Listed are 15 crystals that contain gadolinium with their formation energy, density and net spin moment per atom, as calculated with PBEsol in VASP.

```
crystal	structure	formation energy (eV/atom)	density (g/cm³)	net moment per atom (μB)
LiGdAl3	I4mm	-0.28	4.300	1.4
GdScSi4	I-4m2	-0.55	4.869	1.1
GdNbS4	C2/c	-1.37	4.967	1.2
GdNbO4	I4_1/amd	-3.15	5.875	1.2
Gd2MoSiO8	I-4	-3.00	6.631	1.2
Li3GdAg4	Im-3m	-0.09	6.832	0.9
Gd2AlGaO6	R3	-2.95	7.126	1.4
LaGdO3	P3m1	-3.53	7.662	1.4
GdLuO3	P-3m1	-3.55	9.550	1.4
GdYPt2Sb2	R3m	-1.22	10.403	1.2
Gd2AuBi4	P-4m2	-0.62	11.400	2.0
GdRu2Pb2	I4/mmm	0.19	11.482	1.4
GdYPt2Bi2	R3m	-1.05	11.816	1.2
GdMg2Pt9	R-3m	-0.61	15.664	0.6
LaGdPt4	F-43m	-1.09	15.769	1.2
```

GdRu2Pb2 has the highest formation energy in the table, 0.19 eV/atom. The lowest formation energy, -3.55 eV/atom, belongs to GdLuO3. There is no evident relation between the net spin moment per atom and the formation energy among the crystals listed. Separating the 5 crystals that contain oxygen gives a mean formation energy of -3.24 eV/atom for them and -0.67 eV/atom for the rest.